### Calculated mean nearest-neighbour distance and band gap of crystals of space group R3

The table lists the mean nearest-neighbour distance and band gap of 9 crystals of space group R3, calculated with PBEsol in GPAW.

| crystal | mean nearest-neighbour distance (Å) | band gap (eV) |
|---|---|---|
| Li2TaNbSe6 | 2.4827 | 0.483 |
| Mg2Ge2N3Cl3 | 2.1046 | 1.840 |
| Li2WGeTe6 | 2.7187 | 0.000 |
| Zr3Ge3N8 | 1.9061 | 2.225 |
| Li2WGeSe6 | 2.4638 | 0.000 |
| Pt4Pb7Sb | 2.7173 | 0.000 |
| MgZnGe2O6 | 1.9092 | 2.906 |
| Sr2Al3Ge3PbH3 | 2.1144 | 0.278 |
| Li2WGeS6 | 2.3287 | 0.000 |

A similar mean nearest-neighbour distance does not guarantee a similar band gap. Mg2Ge2N3Cl3 (2.1046 Å) and Sr2Al3Ge3PbH3 (2.1144 Å) are close in mean nearest-neighbour distance, yet their band gap is 1.840 eV and 0.278 eV. Crystals with a larger mean nearest-neighbour distance tend to have a smaller band gap. The trend does not hold everywhere. Compared with Li2WGeS6, Li2TaNbSe6 has a larger mean nearest-neighbour distance (2.4827 Å against 2.3287 Å), but its band gap is larger (0.483 eV against 0.000 eV). Grouping the table shows a mean band gap of 0.121 eV among the 4 crystals that contain lithium and of 1.450 eV among the remainder.

Calculations of this kind do not show whether all of these crystals can be made, and some of them exist only on paper.